## Computed formation energy and density of states near the Fermi level across crystals that contain lanthanum

This page gives calculated formation energy and density of states near the Fermi level for 19 crystals that contain lanthanum. The calculations were done in VASP at the PBEsol level. The mean atomic mass in the table comes straight from the formula, not from the calculations.

| crystal | structure | formation energy (eV/atom) | mean atomic mass (u) | DOS within 0.2 eV of the Fermi level (states/eV per atom) |
|---|---|---|---|---|
| KLaTiNbO6 | F-43m | -3.0105 | 41.48 | 0.21 |
| LaZrAl8 | C2/m | -0.1925 | 44.60 | 0.57 |
| LaCuO3 | R-3c | -2.1270 | 50.09 | 0.28 |
| LaNiBN | P4/nmm | -1.0480 | 55.60 | 0.41 |
| LaYGa2S6 | P4/mmm | -0.9922 | 55.96 | 0.23 |
| La3Si7 | Cmmm | -0.3806 | 61.33 | 0.51 |
| LaMnSi2 | P4/mmm | -0.3612 | 62.50 | 0.81 |
| LaAl2Ni | Cmmm | -0.5153 | 62.89 | 0.79 |
| La2AsO2 | I4/mmm | -2.7229 | 76.95 | 0.23 |
| La2NiSiSe6 | P4/mmm | -0.9401 | 83.84 | 0.41 |
| LaGa2Co | Cmcm | -0.5070 | 84.32 | 0.96 |
| LaRuSi | P6_3/mmc | -0.6265 | 89.36 | 0.71 |
| La2InNi2 | P4/mbm | -0.4443 | 102.01 | 0.66 |
| LaSmCu2Rh2 | Imm2 | -0.4499 | 103.70 | 1.92 |
| LaCdCuPd | F-43m | -0.3486 | 105.32 | 0.53 |
| La6InCdC2 | P4/mmm | -0.2332 | 108.47 | 1.01 |
| La2Pd2Pb | P4/mbm | -0.8269 | 139.57 | 0.65 |
| LaIr3Ge2 | P6/mmm | -0.6726 | 143.47 | 0.34 |
| LaIr2 | cubic Laves | -0.7022 | 174.45 | 0.58 |

There is a rough trend that the formation energy is higher where the density of states near the Fermi level is higher. The trend breaks for LaGa2Co and LaZrAl8. LaGa2Co has a density of states near the Fermi level of 0.96 states/eV per atom and LaZrAl8 one of 0.57 states/eV per atom, yet the formation energy is -0.5070 eV/atom for LaGa2Co and -0.1925 eV/atom for LaZrAl8, so lower for LaGa2Co. The highest density of states near the Fermi level in the table belongs to LaSmCu2Rh2 (1.92 states/eV per atom), the lowest density of states near the Fermi level to KLaTiNbO6 (0.21 states/eV per atom). Looking at the 3 crystals that contain oxygen, their density of states near the Fermi level averages 0.24 states/eV per atom. The other crystals average 0.69 states/eV per atom.